### Calculated surface energy, mean nearest-neighbour distance and minimum direct gap of films that contain nitrogen

Here we look at 6 films that contain nitrogen. For each one, r2SCAN calculations in the unnamed plane-wave code gave the surface energy, mean nearest-neighbour distance and minimum direct gap shown in the table.

```
crystal,crystal structure,film,surface energy (J/m²),mean nearest-neighbour distance (Å),minimum direct gap (eV)
GaAlN2(11-20),R3m,4.7 Å,2.35,1.830,1.8
CdGeN2(010),Pna2_1,6.9 Å,1.60,1.902,1.6
SiGeN2O(100),P2_1,14.3 Å,1.83,1.680,3.7
Si2N2O(010),Cmc2_1,5.5 Å,2.26,1.626,3.3
Lu2YN3(010),Immm,4.8 Å,1.21,2.235,0.9
MgGeN2(11-20),P3m1,16.0 Å,1.16,1.857,1.0
```

Among these crystals, Si2N2O(010) has the smallest mean nearest-neighbour distance (1.626 Å) and Lu2YN3(010) the largest (2.235 Å). Where the mean nearest-neighbour distance is larger, the minimum direct gap is usually smaller. MgGeN2(11-20) and CdGeN2(010) break the rule: CdGeN2(010) has a larger mean nearest-neighbour distance (1.902 Å against 1.857 Å) and still a larger minimum direct gap (1.6 eV against 1.0 eV).